# Crystals of two elements: Young's modulus and density of states near the Fermi level

The table lists the Young's modulus and density of states near the Fermi level of 7 crystals of two elements, calculated with optB86b-vdW in VASP 6.6.1.

| crystal | structure | Young's modulus (GPa) | DOS within 0.2 eV of the Fermi level (states/eV per atom) |
|---|---|---|---|
| Ni3Pt | Cu3Au type | 247 | 1.65 |
| NbIr | P4/mmm | 300 | 0.82 |
| Ga2Pt | antifluorite | 58 | 0.41 |
| PtSn2 | fluorite | 67 | 0.35 |
| ScIr3 | Cu3Au type | 320 | 1.03 |
| CaPd | CsCl type | 60 | 0.38 |
| NbGe | rock salt | 142 | 0.78 |

Of all entries, ScIr3 has the highest Young's modulus, at 320 GPa, and Ga2Pt the lowest, at 58 GPa. On the whole, entries whose Young's modulus is higher also show a higher density of states near the Fermi level. Despite a Young's modulus of 67 GPa, higher than the 58 GPa of Ga2Pt, PtSn2 has a density of states near the Fermi level of 0.35 states/eV per atom, which is lower than the 0.41 states/eV per atom of Ga2Pt.